The table lists the band gaps of 6 crystals of space group Amm2 that contain sulfur, calculated with PBEsol in Quantum ESPRESSO. The structures used in these calculations had previously been relaxed with PBE. The mean atomic mass in the table is determined by the composition alone and is not an output of the calculations.

| crystal | band gap (eV) | mean atomic mass (u) |
|---|---|---|
| Sr2Zr2Se5S | 0.000 | 78 |
| Hg4SeS3 | 0.000 | 122 |
| Cd2Hg2SeS3 | 0.000 | 100 |
| ZrHfTi2S8 | 0.152 | 52 |
| Cd4SeS3 | 0.634 | 78 |
| ZnCd3S4 | 0.968 | 66 |

A mean band gap of 0.534 eV is found for the 3 crystals that contain cadmium, and one of 0.051 eV for the rest. With some exceptions, the crystals with a larger band gap are those with a lower mean atomic mass. Compared with ZrHfTi2S8, Cd4SeS3 has a larger band gap (0.634 eV against 0.152 eV) and nevertheless a higher mean atomic mass (78 u against 52 u).

Band gaps from PBEsol are commonly lower than experimental values.